Crystals that contain aluminium compared by density and volume per atom

This brief covers 14 crystals that contain aluminium. For each, it gives density and volume per atom. The values come from SevenNet-l3i5 calculations run in SevenNet 0.13.0.

| crystal | density (g/cm³) | volume per atom (Å³) |
|---|---|---|
| Al4SbAs2P (P3m1) | 3.493 | 24.4 |
| GaAlAs2 (Pmc2_1) | 4.309 | 23.8 |
| Al2SbAs (P-6m2) | 4.847 | 21.5 |
| Al3BP4 (P-43m) | 2.524 | 17.7 |
| AlAg3 (Fm-3m) | 8.431 | 17.3 |
| TiAl (I4_1/amd) | 3.725 | 16.7 |
| Ti3NbAl2C2 (P3m1) | 4.601 | 14.2 |
| Al3CoNiPt (Amm2) | 8.445 | 12.9 |
| Al4Co2RhRu (I4/mmm) | 7.052 | 12.6 |
| Al2InCuO4 (P-6m2) | 5.442 | 11.3 |
| Sc3AlN4 (C2/m) | 4.163 | 10.9 |
| GaAlN2 (R-3m) | 5.699 | 9.1 |
| AlB2 (P6/mmm) | 3.143 | 8.6 |
| AlB3N4 (P3m1) | 3.387 | 7.1 |

At the top of the volume per atom range is Al4SbAs2P, with 24.4 Å³. At the bottom is AlB3N4, with 7.1 Å³. In this set, the density does not follow the volume per atom in any clear way. Mean atomic mass divided by volume per atom gives the density. The mass is in u and the volume in Å³. A factor of 1.6605 converts to g/cm³. The 3 crystals that contain arsenic have a mean volume per atom of 23.2 Å³. The others average 12.6 Å³.